Maximum shift of a host atom and defect formation energy across point defects in crystals that contain arsenic

This page collects 14 point defects in crystals that contain arsenic together with their maximum shift of a host atom and defect formation energy, which we calculated with r2SCAN using GPAW.

| crystal | crystal structure | defect | max. shift of a host atom (Å) | defect formation energy (eV) |
|---|---|---|---|---|
| Sr3AsBr3 | Pm-3m | Br interstitial, cell of 29 atoms | 1.61 | −0.896 |
| AlAs | zinc blende | Li interstitial, cell of 55 atoms | 0.06 | 0.480 |
| B12BiSb2As3P6 | Pm | B vacancy (site 4 of 9), cell of 23 atoms | 0.37 | 1.436 |
| CdAs2 | I4_122 | As interstitial, cell of 25 atoms | 0.93 | 1.915 |
| BaSrCd4As4 | P-3m1 | Cd-on-As antisite (4-fold site), cell of 30 atoms | 0.09 | 2.920 |
| Ga3AlAs4 | P3m1 | As vacancy (site 4 of 4), cell of 31 atoms | 0.32 | 3.547 |
| LiMgAs | half-Heusler | Mg vacancy, cell of 23 atoms | 0.12 | 3.687 |
| AlGa7As8 | Pm | As vacancy (site 5 of 6), cell of 31 atoms | 0.71 | 3.732 |
| GaAlAs2 | P3m1 | As vacancy (site 2 of 6), cell of 35 atoms | 0.40 | 3.747 |
| CaAgAs | P-62m | Ca vacancy, cell of 26 atoms | 0.11 | 3.948 |
| Nb2AsP | Cm | Nb vacancy (site 4 of 4), cell of 23 atoms | 0.10 | 4.078 |
| Al2GaAs3 | P3m1 | As vacancy (next to 3 Al and 1 Ga), cell of 23 atoms | 0.58 | 4.233 |
| Al5InAs6 | Cm | As vacancy (site 6 of 6), cell of 23 atoms | 0.66 | 4.259 |
| RuAs2 | Pnnm | As-on-Ru antisite, cell of 24 atoms | 0.16 | 5.038 |

Of all the crystals in the table, the Br interstitial in Sr3AsBr3 has the largest maximum shift of a host atom at 1.61 Å, while the Li interstitial in AlAs has the smallest at 0.06 Å. In this table the defect formation energy and the maximum shift of a host atom show no clear relation to each other.

The defect energies are for neutral defects, with the atoms exchanged with the pure elements.